### Calculated change in volume per atom and distance to the site's neighbours for point defects in crystals that contain sulfur

The table below lists the change in volume per atom and distance to the site's neighbours of 7 point defects in crystals that contain sulfur, calculated with MACE-MPA-0+D3(BJ) in MACE 0.3.16.

```
crystal	crystal structure	defect	change in volume (%)	mean distance to neighbours (Å)
HfSeS	P3m1	Br-doped, cell of 27 atoms	2.13	2.7781
ZrS2	CdI2 type	As-doped, cell of 27 atoms	0.66	2.7469
MoSeS	R3m	8.33% Sb	0.84	2.7370
AlInS3	R-3	25% Cd	0.38	2.6993
ZrHfSeS3	P3m1	As-doped, cell of 36 atoms	-0.36	2.6830
MoTeS	R3m	14.3% As	0.16	2.5519
Zn3CdS4	P-43m	In-doped, cell of 32 atoms	-0.40	2.4727
```

- In most cases, a crystal with a larger distance to the site's neighbours also has a larger change in volume per atom, though this should be read as a tendency rather than a strict rule.
- Looking closely, As-doped ZrS2 and MoSeS with 8.33% Sb do not fit the pattern. The distance to the site's neighbours is 2.7469 Å for As-doped ZrS2 and 2.7370 Å for MoSeS with 8.33% Sb, while the change in volume per atom is 0.66 % for As-doped ZrS2 and 0.84 % for MoSeS with 8.33% Sb, so the change in volume per atom of As-doped ZrS2 is smaller.
- In the table, Br-doped HfSeS has the largest change in volume per atom and In-doped Zn3CdS4 the smallest, with values of 2.13 % and -0.40 % respectively.